## Calculated maximum zone-centre phonon frequency without LO shift and volume per atom for crystals of space group Fm-3m

Calculated values of maximum zone-centre phonon frequency without LO shift and volume per atom follow for 12 crystals of space group Fm-3m. Method: PBEsol. Program: VASP.

| crystal | max. phonon at Γ, no LO shift (cm⁻¹) | volume per atom (Å³) |
|---|---|---|
| Ca2FeH6 | 1735.76 | 9.2 |
| Rb2LaAgCl6 | 295.18 | 31.2 |
| YSn3 | 107.95 | 26.6 |
| La2MnGa6 | 236.49 | 19.4 |
| Tl2WCl6 | 353.37 | 25.1 |
| LaLuAl2O6 | 833.48 | 10.3 |
| Mg2ZrSnO6 | 901.92 | 13.1 |
| Ba2TaInO6 | 816.03 | 14.2 |
| Cs2AgPCl6 | 259.02 | 26.1 |
| Rb3Sb | 81.91 | 42.0 |
| GaFe3 | 285.84 | 11.4 |
| Cs2VPbI6 | 178.55 | 41.6 |

In most cases, a larger volume per atom goes with a lower maximum zone-centre phonon frequency without LO shift. An exception: Rb2LaAgCl6 has a larger volume per atom than La2MnGa6 (31.2 Å³, 19.4 Å³), but a higher maximum zone-centre phonon frequency without LO shift (295.18 cm⁻¹, 236.49 cm⁻¹). For crystals that contain oxygen (3 of them), the average volume per atom is 12.5 Å³. For the others it is 25.8 Å³. Caveat: a calculated result does not mean the crystal can be made. Some of these crystals exist only on paper.